**Band gaps in a set of crystals that contain germanium**

We used SIESTA 5.4.2 with WC to calculate the band gaps of 13 crystals that contain germanium. The table shows what came out. All crystal structures come from an earlier relaxation with LDA. We did not need any calculation for the mean atomic mass, because it comes straight from the formula.

| crystal | structure | mean atomic mass (u) | band gap (eV) |
|---|---|---|---|
| Be2CdGe2 | P4/nmm | 55.1 | 0.0 |
| Si3GeSnC3 | Pm | 39.0 | 0.0 |
| LiBe2Ge2 | P4/nmm | 34.0 | 0.0 |
| CaBe2Ge2 | P4/nmm | 40.7 | 0.0 |
| Be2Ge2Pb | P4/nmm | 74.1 | 0.0 |
| BeGeAs2 | R3m | 57.9 | 0.0 |
| SiGe3 | P6_3mc | 61.5 | 0.3 |
| Ge3N4 | P31c | 39.1 | 2.5 |
| MgGeN2 | Pna2_1 | 31.2 | 3.0 |
| Li2Ge2O5 | Ccc2 | 26.6 | 3.5 |
| Li4SiGe3O10 | P1 | 24.1 | 3.8 |
| Li2SiGeO5 | Cc | 21.6 | 4.3 |
| Li4Si3GeO10 | P1 | 19.1 | 4.7 |

For the 4 crystals in the table that contain oxygen, the mean band gap comes to 4.1 eV. For all the others it is 0.6 eV. In general, the mean atomic mass goes down as the band gap goes up, although not in every case.

SiGe3 and Si3GeSnC3 depart from this pattern. The band gap is larger for SiGe3 (0.3 eV) than for Si3GeSnC3 (0.0 eV), yet the mean atomic mass of SiGe3, at 61.5 u, is higher than the 39.0 u found for Si3GeSnC3. Ge3N4 compared with LiBe2Ge2 does not follow the tendency either. With 2.5 eV against 0.0 eV, Ge3N4 has the larger band gap, yet Ge3N4 has a mean atomic mass of 39.1 u, which is higher than the 34.0 u we got for LiBe2Ge2.